### Computed density of states near the Fermi level and work function of films that contain platinum

Using GPAW 26.7.0 at the PBEsol level, we obtain the density of states near the Fermi level and work function of 8 films that contain platinum, listed in the table.

| crystal | crystal structure | film | DOS within 0.2 eV of the Fermi level (states/eV per atom) | work function (eV) |
|---|---|---|---|---|
| Al4CuPt(11-20) | R-3m | 8.2 Å | 0.417 | 4.521 |
| Pt2Sn3(0001) | P6_3/mmc | 13.0 Å | 0.426 | 3.951 |
| AuPt(110) | P4/mmm | 7.9 Å | 0.840 | 5.628 |
| Fe3Ni2Pt(100) | Cmmm | 3.6 Å | 0.941 | 4.847 |
| NiPt2Te3(100) | – | 8 Å, Te at the surface | 0.528 | 4.801 |
| PtPb4(100) | P4/nbm | 13.4 Å | 0.551 | 3.896 |
| Ta3Pt2Si2Ge2(001) | – | 13 Å, Pt at the surface | 0.580 | 4.951 |
| NiPtSi2(010) | Pmc2_1 | 11.6 Å | 0.487 | 4.760 |

- AuPt(110) has the largest work function in the table (5.628 eV), and PtPb4(100) has the smallest work function (3.896 eV).
- In most cases a higher density of states near the Fermi level comes with a larger work function.
- A comparison of PtPb4(100) and Al4CuPt(11-20) runs against this tendency. PtPb4(100) has the higher density of states near the Fermi level of the two (0.551 states/eV per atom against 0.417 states/eV per atom), while its work function (3.896 eV) is smaller than that of Al4CuPt(11-20) (4.521 eV).